The table below lists the calculated density and volume per atom of 7 crystals of space group I4/mcm. All values were obtained with PET-OMAD-S in UPET 0.3.1.

```
crystal	density (g/cm³)	volume per atom (Å³)
PbTiO3	8.36	12.0
Al2Au	8.10	17.1
SrBiNO2	7.69	14.8
InTe	6.58	30.6
InSe	6.09	26.4
InS	5.08	24.0
Cs3ZnBr5	4.23	37.7
```

As a rule, though not without exceptions, the density falls as the volume per atom rises. The trend fails for InTe against InS: InTe leads in volume per atom (30.6 Å³ against 24.0 Å³), but its density is higher (6.58 g/cm³ against 5.08 g/cm³). It may seem surprising that InTe is denser than InS despite its atoms occupying more space. The explanation lies in the mass of those atoms: 121 u on average for InTe, against 73 u for InS. The volume per atom ranges from 12.0 Å³ for PbTiO3 to 37.7 Å³ for Cs3ZnBr5. The volume per atom increases without interruption in the series InS 24.0 Å³, InSe 26.4 Å³, InTe 30.6 Å³, in which one element descends through its group.